Computed effective electron mass and band gap for crystals that contain scandium

Calculations with rSCAN in VASP supply the effective electron mass and band gap of 15 crystals that contain scandium, which the following table sets side by side. We take the structures as relaxed with PBE and do not relax them again.

<table>
<tr><th>crystal</th><th>structure</th><th>electron mass (mₑ)</th><th>band gap (eV)</th></tr>
<tr><td>ScBN2</td><td>R3m</td><td>1.402</td><td>2.85</td></tr>
<tr><td>GdScO3</td><td>P3m1</td><td>1.045</td><td>3.84</td></tr>
<tr><td>LaScO3</td><td>P3m1</td><td>1.016</td><td>3.87</td></tr>
<tr><td>YScO3</td><td>P3m1</td><td>0.977</td><td>4.03</td></tr>
<tr><td>ScAl3O6</td><td>Pm</td><td>0.636</td><td>3.48</td></tr>
<tr><td>Sc2AlGaO6</td><td>Cm</td><td>0.596</td><td>3.32</td></tr>
<tr><td>ScGaCu2O4</td><td>P-3m1</td><td>0.479</td><td>1.22</td></tr>
<tr><td>ScAlO3</td><td>P3m1</td><td>0.472</td><td>3.93</td></tr>
<tr><td>ScInN2</td><td>P-3m1</td><td>0.423</td><td>1.11</td></tr>
<tr><td>Sc2GaInO6</td><td>P-6m2</td><td>0.410</td><td>2.71</td></tr>
<tr><td>ScBiO3</td><td>P3m1</td><td>0.346</td><td>1.67</td></tr>
<tr><td>Sc3Al2InN6</td><td>P4mm</td><td>0.294</td><td>0.83</td></tr>
<tr><td>Sc4AlN5</td><td>I4/mmm</td><td>0.253</td><td>0.45</td></tr>
<tr><td>ScGaN2</td><td>P3m1</td><td>0.219</td><td>2.46</td></tr>
<tr><td>YScInN3</td><td>Cmmm</td><td>0.141</td><td>0.85</td></tr>
</table>

Where the band gap is larger, the effective electron mass tends to be larger too. With a band gap of 3.93 eV, ScAlO3 outranks ScBN2 at 2.85 eV. Its effective electron mass, however, comes out smaller: 0.472 mₑ for ScAlO3 against 1.402 mₑ for ScBN2. The band gap barely separates LaScO3 (3.87 eV) from ScAlO3 (3.93 eV). The effective electron mass does, with 1.016 mₑ against 0.472 mₑ. The largest effective electron mass belongs to ScBN2 (1.402 mₑ) and the smallest to YScInN3 (0.141 mₑ).